Calculated effective electron mass, effective hole mass, minimum direct gap and ionisation energy for 9 sheets that contain oxygen are tabulated here. Method: r2SCAN+D3(BJ), program: VASP.

<table>
<tr><th>crystal</th><th>form</th><th>electron mass (mₑ)</th><th>hole mass (mₑ)</th><th>minimum direct gap (eV)</th><th>ionisation energy (eV)</th></tr>
<tr><td>SbPO4</td><td>single layer</td><td>2.200</td><td>1.3</td><td>5.1</td><td>6.98</td></tr>
<tr><td>Sn2O3</td><td>2 layers</td><td>0.495</td><td>1.2</td><td>2.4</td><td>5.43</td></tr>
<tr><td>PtO2</td><td>2 layers</td><td>1.080</td><td>2.2</td><td>2.4</td><td>7.27</td></tr>
<tr><td>MgH2O2</td><td>2 layers</td><td>0.818</td><td>1.1</td><td>4.1</td><td>4.67</td></tr>
<tr><td>SnO2</td><td>single layer</td><td>0.346</td><td>3.4</td><td>4.0</td><td>8.74</td></tr>
<tr><td>BiClO</td><td>2 layers</td><td>0.286</td><td>0.7</td><td>3.7</td><td>7.73</td></tr>
<tr><td>CaH2O2</td><td>2 layers</td><td>0.763</td><td>1.3</td><td>4.5</td><td>5.12</td></tr>
<tr><td>Cu2SO4</td><td>2 layers</td><td>0.781</td><td>2.2</td><td>2.1</td><td>5.24</td></tr>
<tr><td>MgCdH4O4</td><td>2 layers</td><td>0.472</td><td>1.1</td><td>3.2</td><td>4.28</td></tr>
</table>

Across these entries the effective electron mass and the minimum direct gap vary without a clear pattern between them. The minimum direct gap spans 2.1 eV (Cu2SO4) to 5.1 eV (SbPO4).